### Formation energy, transverse speed of sound and Young's modulus across a set of crystals of space group Immm

UPET was used with PET-MAD-S 1.6 to calculate formation energy, transverse speed of sound and Young's modulus. The calculations cover 11 crystals of space group Immm. The table below gives the results. The chemical formula alone gives the mean atomic mass. It is listed for reference, not as a calculated result.

| crystal | formation energy (eV/atom) | transverse speed of sound (km/s) | mean atomic mass (u) | Young's modulus (GPa) |
|---|---|---|---|---|
| NbVB4 | -0.7546 | 5.8 | 31.18 | 470 |
| Ti2VC3 | -0.8988 | 5.6 | 30.45 | 400 |
| TiV2C3 | -0.7405 | 5.5 | 30.96 | 402 |
| Sc2InN3 | -1.4506 | 4.7 | 41.13 | 314 |
| MgHfB4 | -0.6308 | 4.5 | 41.01 | 330 |
| HfTi4N5 | -1.9657 | 4.5 | 44.00 | 367 |
| TaV2C3 | -0.6228 | 3.8 | 53.14 | 332 |
| AlRu3 | -0.1419 | 3.5 | 82.55 | 320 |
| Y3SeS2 | -2.2059 | 2.7 | 68.30 | 98 |
| VPt2 | -0.5888 | 2.4 | 147.03 | 261 |
| InAs | -0.1428 | 2.1 | 94.87 | 79 |

The transverse speed of sound ranges from 2.1 km/s for InAs to 5.8 km/s for NbVB4. The data show an inverse tendency. A higher mean atomic mass generally comes with a lower transverse speed of sound. The tendency does not hold for every pair. For NbVB4, the mean atomic mass is higher than for Ti2VC3 (31.18 u and 30.45 u), but the transverse speed of sound is higher (5.8 km/s and 5.6 km/s).